**Crystals that contain lithium: calculated density, volume per atom, band gap and formation energy**

The table lists 7 crystals that contain lithium with their density, volume per atom, band gap and formation energy, calculated with PBEsol in Quantum ESPRESSO. Measured band gaps are usually larger than those obtained with PBEsol.

```
crystal               density (g/cm³)  volume per atom (Å³)  band gap (eV)  formation energy (eV/atom)
LiHgN (half-Heusler)              9.2                 13.31          0.000                       0.274
LiZn2Ni (Heusler)                 6.8                 11.97          0.000                      -0.239
LiLaCu2P2 (P-3m1)                 5.9                 15.60          0.000                      -0.858
LiAg3S2 (Ibam)                    5.3                 20.71          1.377                      -0.363
NaLiZn3Te4 (P-43m)                5.0                 27.00          1.285                      -0.479
LiCuAgS2 (C2/m)                   4.4                 18.34          0.000                      -0.270
NaLiS2 (P6_3/mmc)                 2.0                 19.07          0.820                      -0.907
```

NaLiZn3Te4 has the largest volume per atom in the table, 27.00 Å³, and LiZn2Ni the smallest, 11.97 Å³. Comparing any two crystals, the one with the larger volume per atom usually has the larger band gap too. NaLiZn3Te4 and LiAg3S2 go against this tendency: NaLiZn3Te4 has the larger volume per atom (27.00 Å³ against 20.71 Å³), yet its band gap, 1.285 eV, is smaller than that of LiAg3S2, 1.377 eV.